For 13 crystals that contain tantalum, density of states near the Fermi level and density were calculated with r2SCAN using VASP 6.6.1. The results are given below. Mean atomic mass is given for reference and is fixed by the formula of each crystal.

| crystal | structure | mean atomic mass (u) | DOS within 0.2 eV of the Fermi level (states/eV per atom) | density (g/cm³) |
|---|---|---|---|---|
| TaMoCN | P3m1 | 75.7 | 0.25 | 11.7 |
| Ta2NbC3 | Immm | 81.8 | 0.30 | 12.1 |
| ZrTaNbN3 | Imm2 | 67.9 | 0.33 | 10.1 |
| ZrTa2Si6 | C222 | 69.1 | 0.21 | 7.6 |
| Ta3Nb2N5 | Amm2 | 79.9 | 0.04 | 12.2 |
| HfTa2N3 | P-3m1 | 97.1 | 0.35 | 14.8 |
| ScTaSnAs | Pmmn | 104.9 | 0.61 | 8.2 |
| KLaTa2O6 | Fm-3m | 63.6 | 0.29 | 8.1 |
| TaNbCo5Ru | Pmm2 | 83.7 | 0.80 | 11.4 |
| Ta2Al5Cu | P4/mmm | 70.0 | 0.48 | 7.5 |
| TaW7 | Cmmm | 183.5 | 0.37 | 18.8 |
| TiTa2Nb2Ru5 | P4/mmm | 110.1 | 0.82 | 11.7 |
| HfTaNb2N4 | P4mm | 75.2 | 0.39 | 11.4 |

A higher mean atomic mass mostly goes with a higher density in this table. The tendency does not hold for ScTaSnAs compared with TaMoCN. With mean atomic mass values of 104.9 u and 75.7 u, their densities are 8.2 g/cm³ and 11.7 g/cm³, so the density of ScTaSnAs is lower. ScTaSnAs has the heavier atoms, yet it is the less dense of the two. The reason is the space they occupy: the volume per atom is 21.1 Å³ for ScTaSnAs against 10.7 Å³ for TaMoCN, and density is mean atomic mass divided by volume per atom. A second exception is TiTa2Nb2Ru5 against Ta3Nb2N5: the mean atomic mass of TiTa2Nb2Ru5 is higher (110.1 u against 79.9 u), yet its density is lower (11.7 g/cm³ against 12.2 g/cm³). The lower density of TiTa2Nb2Ru5 compared with Ta3Nb2N5 comes from the volume per atom alone. It is 15.6 Å³ in TiTa2Nb2Ru5 and 10.8 Å³ in Ta3Nb2N5, which more than compensates for the heavier atoms of TiTa2Nb2Ru5. Of all entries, TaW7 shows the highest density (18.8 g/cm³) and Ta2Al5Cu the lowest (7.5 g/cm³).